For 14 crystals of four elements, the elastic constant C11, shear modulus, elastic constant C13 and volume per atom were calculated with PBEsol using VASP 6.6.1. The results are collected in the following table.

\begin{tabular}{lrrrrr}
\hline
crystal & structure & C11 (GPa) & shear modulus (GPa) & C13 (GPa) & volume per atom (Å³) \\
\hline
Mg2InAgSe4 & I-42m & 63 & 14.2 & 44 & 26.7 \\
ZnSnAsP & P3m1 & 120 & 31.9 & 25 & 23.6 \\
Pb3BPO3 & P6\_3/mmc & 137 & 24.1 & 30 & 17.8 \\
Al2GaAsP2 & I-4m2 & 151 & 45.4 & 60 & 21.1 \\
BaPd2GeP & P4mm & 151 & 44.7 & 61 & 19.7 \\
InBSbN & R3m & 176 & 46.8 & 42 & 17.1 \\
AlGaIn2N4 & P-42m & 220 & 76.0 & 134 & 13.0 \\
BeAl2SiN4 & I-42m & 312 & 137.0 & 158 & 9.4 \\
Co3PdSi3Ge & R3 & 315 & 84.2 & 147 & 11.7 \\
TaNbMoP3 & R3 & 316 & 132.7 & 171 & 15.0 \\
TiTaCuRu & P4mm & 325 & 73.9 & 174 & 14.5 \\
Zr2HfNbN4 & P-6m2 & 527 & 163.3 & 162 & 11.3 \\
Hf2TaC2N & P-3m1 & 553 & 204.5 & 181 & 11.5 \\
Ti2VCN2 & I4/mmm & 597 & 202.6 & 124 & 9.2 \\
\hline
\end{tabular}

In general, the elastic constant C11 is higher where the elastic constant C13 is higher. A counterexample is provided by TaNbMoP3 and Ti2VCN2. The former has the higher elastic constant C13, 171 GPa as opposed to 124 GPa, but the lower elastic constant C11, 316 GPa as opposed to 597 GPa. Among the entries, Hf2TaC2N has the highest elastic constant C13, at 181 GPa, and ZnSnAsP has the lowest elastic constant C13, at 25 GPa.